**Table of volume per atom, formation energy and density, crystals of space group R-3m that contain carbon**

Calculated volume per atom, formation energy and density for 10 crystals of space group R-3m that contain carbon follow. Method: PET-MAD-S 1.6, program: UPET. The mass column is derived from the formula alone.

\begin{tabular}{lrrrr}
\hline
crystal & mean atomic mass (u) & volume per atom (Å³) & formation energy (eV/atom) & density (g/cm³) \\
\hline
B4C3 & 11.32 & 6.5 & 0.1968 & 2.90 \\
Al4C3 & 20.57 & 11.5 & -0.2447 & 2.96 \\
Zr2Al4C5 & 31.86 & 12.1 & -0.5480 & 4.39 \\
TaNbC2 & 74.47 & 11.2 & -0.7201 & 11.02 \\
Ti2C & 35.91 & 13.3 & -0.7863 & 4.50 \\
Ti2Ta3V2C7 & 58.90 & 10.2 & -0.7921 & 9.56 \\
Ti2CN & 30.44 & 9.9 & -1.5708 & 5.12 \\
Ti5C2N3 & 30.54 & 9.8 & -1.6557 & 5.16 \\
Hf5C2N3 & 95.85 & 12.0 & -1.6611 & 13.26 \\
Zr5C2N3 & 52.22 & 12.5 & -1.6660 & 6.92 \\
\hline
\end{tabular}

Formation energy and density tend to move in opposite directions: where formation energy is higher, density is usually lower. TaNbC2 and Ti2CN go against this tendency. TaNbC2 has the higher formation energy (-0.7201 eV/atom against -1.5708 eV/atom), yet its density is higher: 11.02 g/cm³ against 5.12 g/cm³. Mean formation energy: -1.6384 eV/atom for the 4 crystals that contain nitrogen, -0.4824 eV/atom for the rest.